Crystals of the Cu3Au type: formation energy, density of states near the Fermi level and lattice parameter a

Each row of the table is one of 7 crystals of the Cu3Au type. The columns hold formation energy, density of states near the Fermi level and lattice parameter a. These were obtained from calculations with r2SCAN in VASP 6.6.1.

```
crystal  formation energy (eV/atom)  DOS within 0.2 eV of the Fermi level (states/eV per atom)  a (Å)
HfPd3                         -0.89                                                       0.18   3.98
Be3Ni                         -0.26                                                       0.30   3.23
Au3Pb                          0.07                                                       0.31   4.34
MnPd3                         -0.38                                                       0.77   3.91
Sc3Zn                         -0.12                                                       1.25   4.40
Hf3Cu                          0.13                                                       1.33   4.25
Th3Na                          0.39                                                       1.42   5.04
```

In this table, a higher formation energy tends to go with a larger lattice parameter a. The tendency has exceptions. Compare Be3Ni with HfPd3. The formation energy is -0.26 eV/atom for Be3Ni and -0.89 eV/atom for HfPd3, so it is higher for Be3Ni. The lattice parameter a is 3.23 Å for Be3Ni and 3.98 Å for HfPd3, which is smaller for Be3Ni.